## A table of ionisation energy, electron affinity and minimum direct gap for films that contain sodium

In the table that follows, each of 7 films that contain sodium is listed with its ionisation energy, electron affinity and minimum direct gap, as calculated in the unnamed code with r2SCAN. The calculations were done on structures relaxed beforehand with a separate method, PBE.

\begin{tabular}{lrrrrr}
\hline
crystal & crystal structure & film & ionisation energy (eV) & electron affinity (eV) & minimum direct gap (eV) \\
\hline
Na3ScCl6(010) & P2\_1/c & 3.6 Å & 7.03 & 4.3 & 2.72 \\
NaNbO3(10-11) & R-3 & 4.5 Å & 6.81 & 2.5 & 4.37 \\
NaLaSeO(11-20) & R3m & 4.0 Å & 5.03 & 1.9 & 3.20 \\
Na5La3Lu2O10(110) & – & 8 Å, Lu at the surface & 4.46 & 1.9 & 2.52 \\
Na6BiSb(11-20) & P-6m2 & 13.6 Å & 3.62 & 3.2 & 0.37 \\
NaLaO2(110) & – & 8 Å, La at the surface & 3.48 & 1.3 & 2.20 \\
K2NaAlAs2(010) & Ibam & 7.6 Å & 2.01 & 1.0 & 1.31 \\
\hline
\end{tabular}

As a rule, though not without exceptions, a higher ionisation energy goes together with a larger minimum direct gap in this table. A case that runs against it is Na3ScCl6(010), whose ionisation energy of 7.03 eV exceeds the 6.81 eV of NaNbO3(10-11), while its minimum direct gap of 2.72 eV is smaller than the value for NaNbO3(10-11), 4.37 eV. The minimum direct gap ranges from 0.37 eV for Na6BiSb(11-20) up to 4.37 eV for NaNbO3(10-11). The 4 crystals that contain oxygen have a mean minimum direct gap of 3.07 eV, while the others average 1.47 eV.